Table of distance to the site's neighbours, change in volume per atom and substitution energy for copper-doped crystals

The table lists the distance to the site's neighbours, change in volume per atom and substitution energy of 7 copper-doped crystals, calculated with MACE-MPA-0 in MACE.

```
crystal   crystal structure                      defect  mean distance to neighbours (Å)  change in volume (%)  substitution energy (eV)
CaMgF4               I4_1md  Cu-doped, cell of 24 atoms                             2.12                  -3.7                     7.261
AuPt3            Cu3Au type  Cu-doped, cell of 32 atoms                             2.78                  -1.1                    -0.597
CoRu                 P4/mmm  Cu-doped, cell of 32 atoms                             2.60                  -0.3                     0.063
Mg4ZrN4               P-43m  Cu-doped, cell of 36 atoms                             2.20                  -0.3                     0.996
Al4RhRu3              Im-3m  Cu-doped, cell of 32 atoms                             2.64                  -0.2                     1.351
ZnGeO3                  R3c  Cu-doped, cell of 40 atoms                             2.04                   0.0                     2.179
CoSi2              fluorite  Cu-doped, cell of 24 atoms                             2.42                   1.4                     2.063
```

Of the crystals in the table, Cu-doped CaMgF4 has the highest substitution energy (7.261 eV) and Cu-doped AuPt3 the lowest substitution energy (-0.597 eV). A higher substitution energy is mostly accompanied by a smaller distance to the site's neighbours in this table. Cu-doped CaMgF4 and Cu-doped ZnGeO3 do not follow this trend. Cu-doped CaMgF4 has the higher substitution energy (7.261 eV against 2.179 eV), but its distance to the site's neighbours is larger (2.12 Å against 2.04 Å).

Defect energies are for the neutral charge state and for exchange of atoms with the elements in their pure form.